The table below lists the elastic constant C33, bulk modulus, Poisson's ratio and elastic constant C44 of 14 crystals that contain lead, all calculated with PET-OMat-S in UPET.

```
crystal     structure  C33 (GPa)  bulk modulus (GPa)  Poisson's ratio  C44 (GPa)
GePbTeS           R3m      31.49               30.01             0.27      16.71
CdPb4Te4Se        R3m      40.36               36.92             0.38      16.58
SiPb3          P6_3mc      41.66               28.38             0.42       7.70
Cd7Pb          P4/mmm      42.29               36.05             0.45       3.19
GePb4Te5         R-3m      54.70               38.27             0.28      32.98
SnPb2Se3        P-3m1      62.08               44.56             0.28      37.44
Pb3SeS2         P-3m1      67.85               47.47             0.28      39.35
WMoPb2O8          I-4      86.89               66.08             0.34      21.24
CoPb2          I4/mcm      89.62               48.15             0.30      17.54
Pb5Te4S        I4/mmm      94.95               39.33             0.29      10.85
Fe2SnPbO6          R3     179.29              128.76             0.32      42.56
ZnPd4Pb         P-6m2     203.19              125.59             0.42      11.81
SrFe2PbO6      P4/mmm     211.79              127.95             0.25      87.06
Ge2PbC3          P3m1     308.17              130.90             0.21      82.61
```

Crystals with a higher bulk modulus mostly have a higher elastic constant C33 as well, although this is a tendency rather than a strict rule. Compare Pb3SeS2 with Pb5Te4S. Although Pb3SeS2 has the higher bulk modulus of the two (47.47 GPa against 39.33 GPa), its elastic constant C33 of 67.85 GPa is lower than the 94.95 GPa of Pb5Te4S.